# Films with (001) faces: mean nearest-neighbour distance, surface energy and work function

Calculations with PBE, run in Quantum ESPRESSO, supply the mean nearest-neighbour distance, surface energy and work function of the 14 films with (001) faces in the table.

\begin{tabular}{lrrrrr}
\hline
crystal & crystal structure & film & mean nearest-neighbour distance (Å) & surface energy (J/m²) & work function (eV) \\
\hline
In(001) & bcc & 17.1 Å & 3.266 & 0.367 & 3.65 \\
LuBi(001) & rock salt & 6.2 Å & 3.095 & 0.447 & 4.14 \\
Cu2Sb(001) & P4/nmm & 12.3 Å & 2.615 & 0.452 & 4.52 \\
CuS(001) & Cmcm & 5.5 Å & 2.199 & 0.591 & 5.33 \\
Al3Ag(001) & C2/m & 5.0 Å & 2.654 & 0.652 & 4.24 \\
Au(001) & fcc & 4.2 Å & 2.903 & 0.919 & 5.40 \\
Zn2Al5(001) & C2/m & 8.3 Å & 2.725 & 0.935 & 4.17 \\
Sc2Pt(001) & Pnma & 4.1 Å & 2.550 & 1.091 & 2.75 \\
Al12W(001) & Im-3 & 11.4 Å & 2.705 & 1.192 & 4.05 \\
Cr3S4(001) & C2/m & 16.2 Å & 2.319 & 1.217 & 5.16 \\
Ti2O3(001) & Pnma & 12.3 Å & 2.000 & 1.767 & 3.45 \\
MoSi(001) & P2\_13 & 4.9 Å & 2.468 & 2.061 & 4.61 \\
Ta2VC3(001) & Immm & 4.7 Å & 2.137 & 3.561 & 4.21 \\
VB(001) & Cmcm & 5.9 Å & 1.960 & 3.900 & 3.98 \\
\hline
\end{tabular}

- Crystals with a larger mean nearest-neighbour distance tend to have a lower surface energy.
- Al12W(001) and CuS(001) run against this trend: Al12W(001) has the larger mean nearest-neighbour distance (2.705 Å against 2.199 Å), yet its surface energy is higher, 1.192 J/m² against 0.591 J/m².
- VB(001) has the highest surface energy in the table, 3.900 J/m², and In(001) the lowest, 0.367 J/m².